The table lists the formation energy and maximum atomic spin moment of 20 crystals of space group Cc that contain oxygen, calculated with PBE+U in VASP. The column of mean atomic mass is derived from the formula alone.

```
crystal     mean atomic mass (u)  formation energy (eV/atom)  max. spin moment of an atom (μB)
VNi3Ag2O8                   40.8                       -1.15                               1.8
Ba4MnFeO6                   63.0                       -2.54                               4.4
VSbO3                       44.1                       -2.06                               1.9
Na3LiFeO3                   22.5                       -1.65                               3.7
ScFeO3                      29.8                       -2.82                               4.2
VFeNiO4                     32.8                       -1.84                               4.3
Sc2CoBiO6                   45.4                       -2.60                               3.0
VCdCu5O6                    44.4                       -1.15                               1.1
V2CrO3F6                    26.3                       -2.78                               2.9
Cd2Fe2O5                    46.3                       -1.51                               4.2
Li4Fe2OF8                   20.5                       -2.81                               4.3
CoAg4O3                     67.3                       -0.42                               2.6
BaCaFe4O7                   39.4                       -2.12                               4.2
Ba4MnCoO6                   63.3                       -2.52                               4.4
Sr2VAs2O9                   37.1                       -2.51                               1.1
Li4VO4F                     16.2                       -2.63                               0.0
Na2TiMn3O8                  27.6                       -2.22                               3.9
LiCoSi2O6                   21.8                       -2.62                               3.1
Ca2CrOF6                    26.2                       -3.46                               2.3
Sr2V3O9                     33.7                       -2.82                               1.0
```

The mean maximum atomic spin moment is 4.2 μB among the 7 crystals that contain iron and 2.2 μB among the others. No consistent trend connects the mean atomic mass with the maximum atomic spin moment here.

The calculations leave open whether every crystal listed can be made. A number of them have not been realised outside computation.